The formation energies of crystals of three elements

For 8 crystals of three elements we list here the formation energies, which were obtained from calculations with PBE+D3(BJ), carried out in CP2K 2026.2. The mean atomic mass is listed alongside the calculated values, although it follows simply from the composition given by the formula.

| crystal | structure | formation energy (eV/atom) | mean atomic mass (u) |
|---|---|---|---|
| MgSnO2 | P2_1/m | −1.7298 | 43.75 |
| AlBN2 | P-6m2 | −0.4271 | 16.45 |
| Al2AsBr | Cm | −0.3510 | 52.20 |
| Ag2TeO4 | Fddd | −0.3307 | 58.19 |
| GaIn3P4 | Amm2 | −0.2327 | 67.26 |
| GaInAs2 | Pm | −0.2213 | 83.60 |
| Al2SbBr | Cm | −0.1978 | 63.91 |
| Hg2Sb2Te5 | P-3m1 | −0.0986 | 142.52 |

The formation energy broadly follows the mean atomic mass, so that crystals whose mean atomic mass is higher tend to have a formation energy that is higher too. The tendency does not hold everywhere. Compared with AlBN2, MgSnO2 has the higher mean atomic mass (43.75 u against 16.45 u) but a formation energy that is lower, −1.7298 eV/atom against −0.4271 eV/atom. Of the crystals listed, Hg2Sb2Te5 has the highest formation energy, −0.0986 eV/atom, and MgSnO2 the lowest, at −1.7298 eV/atom.